# Exercise: band gap, mean nearest-neighbour distance and energy above the bulk of sheets that contain tin

The table lists 15 sheets that contain tin together with their band gap, mean nearest-neighbour distance and energy above the bulk. All values were calculated with r2SCAN+D3(BJ) in the unnamed plane-wave code.

| crystal | form | band gap (eV) | mean nearest-neighbour distance (Å) | energy above the bulk (J/m²) |
|---|---|---|---|---|
| CdSn5O6 | single layer | 1.8 | 2.1568 | 0.547 |
| ZnSn3O4 | 3 layers | 1.5 | 2.0728 | 0.489 |
| SnF4 | 3 layers | 4.5 | 1.9437 | 0.477 |
| ZnSnSe2 | 2 layers | 0.6 | 2.5463 | 0.367 |
| NbSnS4 | 2 layers | 0.0 | 2.4744 | 0.365 |
| NbSnSeS3 | 2 layers | 0.0 | 2.4758 | 0.343 |
| CuSnO2 | 3 layers | 0.0 | 1.9969 | 0.343 |
| Sn4Se5S3 | 2 layers | 1.1 | 2.6339 | 0.314 |
| Hf3SnSe2S6 | single layer | 0.3 | 2.5682 | 0.303 |
| Sn4Se7S | single layer | 1.1 | 2.6743 | 0.302 |
| SnS2 | 3 layers | 1.8 | 2.5696 | 0.300 |
| BaSnF4 | 2 layers | 3.8 | 2.3173 | 0.293 |
| Sn3Se5S | single layer | 1.1 | 2.6643 | 0.292 |
| Sn3Se4S2 | single layer | 1.4 | 2.6335 | 0.285 |
| Zr2TiSnN4Cl4 | 3 layers | 1.7 | 2.1986 | 0.249 |

We look for a trend between the band gap and the mean nearest-neighbour distance. This table shows none. Split the table into two groups. The 8 crystals that contain sulfur have a mean band gap of 0.8 eV. The others have a mean of 2.0 eV.